## A look at band gap and mean nearest-neighbour distance in crystals that contain lithium

Calculations with PBEsol, run in VASP, supplied the band gap and mean nearest-neighbour distance of the 9 crystals that contain lithium collected in the table below. Unlike the other columns, the mean atomic mass needs no calculation of this kind, since it comes straight from the formula.

| crystal | structure | mean atomic mass (u) | band gap (eV) | mean nearest-neighbour distance (Å) |
|---|---|---|---|---|
| LiScRu2O6 | I-42m | 35.0 | 0.00 | 1.99 |
| Li3TaNb2O9 | Cmmm | 35.4 | 1.79 | 2.01 |
| Li2NbVO6 | Fm-3m | 25.4 | 0.56 | 2.03 |
| Li2CoCl4 | Cmmm | 30.7 | 0.00 | 2.44 |
| LiNiCu2 | P4/mmm | 48.2 | 0.00 | 2.49 |
| Li2InAs | P4/mmm | 50.9 | 0.00 | 2.76 |
| Li2LaAl3 | P6/mmm | 39.0 | 0.00 | 2.77 |
| KNaLi2Te2 | Pccm | 55.2 | 2.26 | 2.98 |
| BaLi3 | Fm-3m | 39.5 | 0.00 | 3.49 |

LiScRu2O6 has the smallest mean nearest-neighbour distance in the table (1.99 Å), and BaLi3 the largest (3.49 Å). As a rule, crystals with a larger mean nearest-neighbour distance here also have a higher mean atomic mass, though the pattern is not without exceptions. Not every crystal follows suit. Although Li2NbVO6 exceeds LiScRu2O6 in mean nearest-neighbour distance, with 2.03 Å against 1.99 Å, its mean atomic mass of 25.4 u is lower than that of LiScRu2O6, which is 35.0 u.